Results for crystals of three elements: elastic constant C33, elastic constant C11, volume per atom and formation energy

Below: elastic constant C33, elastic constant C11, volume per atom and formation energy for 15 crystals of three elements, as calculated with MACE-MPA-0 in MACE 0.3.16.

| crystal | C33 (GPa) | C11 (GPa) | volume per atom (Å³) | formation energy (eV/atom) |
|---|---|---|---|---|
| Ca6GaN5 (P6_3/mcm) | 157.06 | 144.0 | 17.514 | −0.8465 |
| TaAgS3 (R3c) | 90.32 | 73.3 | 20.307 | −0.5204 |
| HfCr2N3 (I4/mmm) | 158.52 | 358.3 | 10.146 | −0.9115 |
| Mg2BiBr (R-3m) | 52.09 | 38.5 | 27.850 | −0.5794 |
| TaAlPt2 (P4/mmm) | 329.21 | 296.8 | 15.251 | −0.8140 |
| CdCuO2 (P4/mmm) | 193.63 | 260.9 | 12.048 | −0.8309 |
| MgGeN2 (P3m1) | 266.52 | 227.2 | 12.499 | −0.4471 |
| Nb3CN2 (R32) | 694.25 | 539.1 | 11.190 | −0.7345 |
| CaZnO2 (I4_1/amd) | 283.03 | 177.1 | 12.212 | −2.2402 |
| LaGaGe (P-6m2) | 118.73 | 115.4 | 23.452 | −0.7441 |
| VReB4 (P-6m2) | 653.49 | 432.3 | 8.874 | −0.3794 |
| ZrHf3N4 (P4/mmm) | 505.76 | 432.9 | 11.799 | −1.7977 |
| Ta3NbN4 (P3m1) | 283.37 | 264.9 | 12.699 | −0.8196 |
| La4P2O3 (P-6m2) | 167.04 | 119.5 | 21.774 | −2.4518 |
| VFe3N (P4/mmm) | 470.32 | 277.3 | 10.920 | −0.1933 |

At the top of the range for elastic constant C11 stood Nb3CN2 with 539.1 GPa, and at the bottom stood Mg2BiBr with 38.5 GPa. The table showed a tendency for the elastic constant C11 to be higher in crystals whose elastic constant C33 was higher. One case ran the other way: CaZnO2, with the higher elastic constant C33 (283.03 GPa against 158.52 GPa for HfCr2N3), had an elastic constant C11 of 177.1 GPa, lower than the 358.3 GPa of HfCr2N3. Ca6GaN5 and HfCr2N3 had nearly the same elastic constant C33 (157.06 GPa and 158.52 GPa) but clearly different values of elastic constant C11 (144.0 GPa and 358.3 GPa). The mean elastic constant C11 was 320.5 GPa among the 7 crystals that contain nitrogen and 189.2 GPa among the rest.